**Minimum direct gaps computed for crystals that contain bismuth**

Table 1 gives calculated values of minimum direct gaps for 8 crystals that contain bismuth. The calculations used HSE06@PBE and were run in GPAW 26.7.0. The geometries used here come from an earlier relaxation with LDA. The mean atomic mass requires no calculation beyond the formula of each crystal.

| crystal | minimum direct gap (eV) | mean atomic mass (u) |
|---|---|---|
| BaCa2Bi2 (P-3m1) | 1.9 | 127.1 |
| K5AuBiP (P6_3mc) | 1.1 | 79.1 |
| Ba2TaBiO6 (I4/m) | 3.8 | 76.1 |
| Cs2LiBiCl6 (P4/mmm) | 2.1 | 69.4 |
| GaBiO3 (R3c) | 4.6 | 65.3 |
| CsBiF6 (R-3) | 5.3 | 57.0 |
| NaBiF4 (R-3m) | 6.1 | 51.3 |
| Li2BiCl5 (I4/m) | 3.1 | 50.0 |

Where the minimum direct gap is larger, the mean atomic mass is usually lower. One exception concerns GaBiO3 and Li2BiCl5. Of the two, GaBiO3 has the larger minimum direct gap, at 4.6 eV compared with 3.1 eV. Its mean atomic mass of 65.3 u is nevertheless higher than the 50.0 u found for Li2BiCl5. NaBiF4 shows the largest minimum direct gap in the table, with 6.1 eV. K5AuBiP lies at the other end, with 1.1 eV.